# Computed minimum direct gap, ionisation energy and electron affinity, films with (11-20) faces

This table holds minimum direct gap, ionisation energy and electron affinity of 15 films with (11-20) faces, each computed with revPBE+D3(BJ) using CP2K 2026.2. Relaxation was done separately, with PBE, ahead of these calculations.

| crystal | crystal structure | film | minimum direct gap (eV) | ionisation energy (eV) | electron affinity (eV) |
|---|---|---|---|---|---|
| Cs2RbKI4(11-20) | – | 11 Å, K at the surface | 3.59 | 5.2 | 1.59 |
| Al2GaIn2P5(11-20) | R3m | 4.0 Å | 2.23 | 5.9 | 3.71 |
| Cs2RbTlI4(11-20) | – | 11 Å, Tl at the surface | 3.59 | 5.2 | 1.67 |
| Si2GeC(11-20) | R3m | 3.6 Å | 1.06 | 5.1 | 4.24 |
| CsRbI2(11-20) | – | 11 Å, Rb at the surface | 3.58 | 5.1 | 1.53 |
| CdTe(11-20) | wurtzite | 11.7 Å | 1.54 | 4.9 | 3.40 |
| GaIn4Sb3As2(11-20) | R3m | 6.8 Å | 0.67 | 4.7 | 4.25 |
| ZnCdSe2(11-20) | R3m | 8.4 Å | 1.71 | 5.6 | 3.92 |
| Cs2RbNaI4(11-20) | – | 11 Å, Na at the surface | 3.55 | 5.3 | 1.75 |
| AlGaO3(11-20) | R-3 | 7.4 Å | 2.25 | 6.9 | 4.68 |
| InAlN2(11-20) | P3m1 | 6.7 Å | 1.20 | 5.4 | 4.17 |
| InBP2(11-20) | R3m | 3.7 Å | 1.23 | 5.3 | 4.12 |
| AlB3N4(11-20) | P3m1 | 4.1 Å | 1.80 | 5.1 | 3.38 |
| Al2AsP(11-20) | R3m | 6.0 Å | 0.36 | 5.3 | 4.96 |
| AlH3(11-20) | R-3c | 4.5 Å | 3.13 | 6.5 | 3.41 |

The 4 crystals that contain rubidium have a mean minimum direct gap of 3.58 eV. The others average 1.56 eV. As a rule, though not without exceptions, a crystal with a larger minimum direct gap has a smaller electron affinity. The comparison between AlGaO3(11-20) and CdTe(11-20) breaks the pattern. The minimum direct gap is 2.25 eV for AlGaO3(11-20) and 1.54 eV for CdTe(11-20), but the electron affinity of AlGaO3(11-20), 4.68 eV, is larger than the 3.40 eV found for CdTe(11-20).